# Elastic constant C13, formation energy and transverse speed of sound for a set of crystals that contain tantalum

Here are 13 crystals that contain tantalum with their elastic constant C13, formation energy and transverse speed of sound. None of these numbers were measured. They come from PET-OMat-S calculations run in UPET.

| crystal | structure | C13 (GPa) | formation energy (eV/atom) | transverse speed of sound (km/s) |
|---|---|---|---|---|
| TaWMoN3 | R3 | 233.8 | -0.6373 | 3.65 |
| TaCrMo4N6 | P3m1 | 232.3 | -0.5661 | 4.44 |
| Ta2WN3 | P-6 | 194.0 | -0.8176 | 3.31 |
| TaAlRhRu | P4mm | 189.1 | -0.6711 | 2.49 |
| TaRuCN | P3m1 | 185.4 | -0.0864 | 2.01 |
| TaWCN | P4/mmm | 180.2 | -0.2384 | 2.82 |
| TiTaW2 | P4mm | 155.3 | -0.0187 | 1.98 |
| TaCuRhRu | P4mm | 151.9 | -0.2775 | 2.48 |
| TaVCo2 | P4/mmm | 149.2 | -0.1358 | 2.45 |
| Ta2NbC3 | P-62m | 145.5 | -0.2015 | 3.49 |
| TaAl2Ru3 | P4/mmm | 119.0 | -0.6565 | 3.30 |
| HfTa3Al2C2 | P3m1 | 113.5 | -0.6040 | 3.14 |
| MgTaHg6 | P-6m2 | 49.9 | 0.2492 | 1.07 |

TaCrMo4N6 has the highest transverse speed of sound in the table, at 4.44 km/s. MgTaHg6 has the lowest, at 1.07 km/s. The formation energy and the transverse speed of sound tend to move in opposite directions. Where the formation energy is higher, the transverse speed of sound is usually lower.

Ta2NbC3 and TaAlRhRu go against the trend. The formation energy is -0.2015 eV/atom for Ta2NbC3 and -0.6711 eV/atom for TaAlRhRu. But the transverse speed of sound is 3.49 km/s for Ta2NbC3 and 2.49 km/s for TaAlRhRu, so it is higher for Ta2NbC3. A further case involves TaCrMo4N6 and Ta2WN3. With a formation energy of -0.5661 eV/atom, TaCrMo4N6 is ahead of Ta2WN3, which has -0.8176 eV/atom. But the transverse speed of sound of TaCrMo4N6 comes to 4.44 km/s, and that of Ta2WN3 to 3.31 km/s. So the transverse speed of sound of TaCrMo4N6 is higher.